# Point defects in crystals that contain ruthenium: outward shift of the neighbours, maximum shift of a host atom and defect formation energy

Below are 9 point defects in crystals that contain ruthenium. We calculated their outward shift of the neighbours, maximum shift of a host atom and defect formation energy with PET-OMat-S, using UPET.

| crystal | crystal structure | defect | mean outward shift of neighbours (Å) | max. shift of a host atom (Å) | defect formation energy (eV) |
|---|---|---|---|---|---|
| Al4CuRu | I422 | Al vacancy, cell of 23 atoms | 0.0 | 0.24 | 1.6 |
| Al4Ni2AgRu | R-3m | Ni vacancy, cell of 31 atoms | 0.0 | 0.18 | 1.3 |
| Ru3OsB8 | Amm2 | B-on-Ru antisite (site 2 of 2), cell of 36 atoms | -0.1 | 0.11 | 3.9 |
| Pt2Ru | Immm | Pt-on-Ru antisite, cell of 27 atoms | 0.0 | 0.08 | 0.0 |
| LiIn2Ru | Heusler | Ru vacancy, cell of 31 atoms | 0.0 | 0.06 | -0.3 |
| BaCuRuAs2 | I-4m2 | Ru vacancy, cell of 24 atoms | 0.0 | 0.06 | 0.4 |
| Mn2RuSi | F-43m | Ru-on-Mn antisite (next to 4 Mn and 4 Si), cell of 32 atoms | 0.0 | 0.05 | -0.3 |
| Al3Rh2Ru | P4/mmm | Rh-on-Ru antisite, cell of 24 atoms | 0.0 | 0.02 | -1.0 |
| GaRu | CsCl type | Ru vacancy, cell of 31 atoms | 0.0 | 0.01 | 0.4 |

Compare the defect formation energy and maximum shift of a host atom columns. Mostly, where the defect formation energy is higher, the maximum shift of a host atom is larger too. Take the Ru vacancy in GaRu and the Ru vacancy in LiIn2Ru. The defect formation energy of the Ru vacancy in GaRu is higher (0.4 eV vs. -0.3 eV), but its maximum shift of a host atom is smaller (0.01 Å vs. 0.06 Å). This goes against the trend. The maximum shift of a host atom is largest for the Al vacancy in Al4CuRu (0.24 Å) and smallest for the Ru vacancy in GaRu (0.01 Å). Split the table into two groups. The 3 crystals that contain aluminium have a mean maximum shift of a host atom of 0.15 Å. The rest have a mean of 0.06 Å.

Each defect is neutral. Its energy counts atoms that are exchanged with the pure elements.